Crystals of space group C2 that contain selenium: calculated mean nearest-neighbour distance, lattice parameter c and density

The values of mean nearest-neighbour distance, lattice parameter c and density below were calculated, not measured. They cover 14 crystals of space group C2 that contain selenium and were obtained with LDA in CP2K.

| crystal | mean nearest-neighbour distance (Å) | c (Å) | density (g/cm³) |
|---|---|---|---|
| Mg3ZnSe2S2 | 2.3959 | 5.697 | 3.24 |
| TeSe5 | 2.5025 | 7.006 | 5.87 |
| Ga2Ag2Se3S | 2.3745 | 5.734 | 5.68 |
| GaAg2BSe2S2 | 2.1441 | 5.416 | 5.57 |
| Ga2CuAgTe2Se2 | 2.4698 | 5.862 | 6.00 |
| Sn2Pb3Te3SeS | 2.9802 | 7.529 | 7.76 |
| Sn4Pb6Te6Se3S | 3.0063 | 7.548 | 7.83 |
| Cd2SeS | 2.5399 | 5.921 | 5.38 |
| Al2GaAg3Se6 | 2.4462 | 8.262 | 5.40 |
| Al2Ag2SeS3 | 2.3201 | 5.680 | 4.42 |
| SnPbSeS | 2.8249 | 7.158 | 7.16 |
| Ga2Ag2SeS3 | 2.3414 | 5.715 | 5.18 |
| Ga2Cu2Se3S | 2.3024 | 5.456 | 5.49 |
| SbAsTe2Se | 2.6130 | 7.178 | 6.27 |

On the whole, the lattice parameter c follows the mean nearest-neighbour distance upward. One exception involves SnPbSeS and Al2GaAg3Se6. Of the two, SnPbSeS has the larger mean nearest-neighbour distance, 2.8249 Å to 2.4462 Å. Its lattice parameter c, at 7.158 Å, is smaller than the 8.262 Å of Al2GaAg3Se6.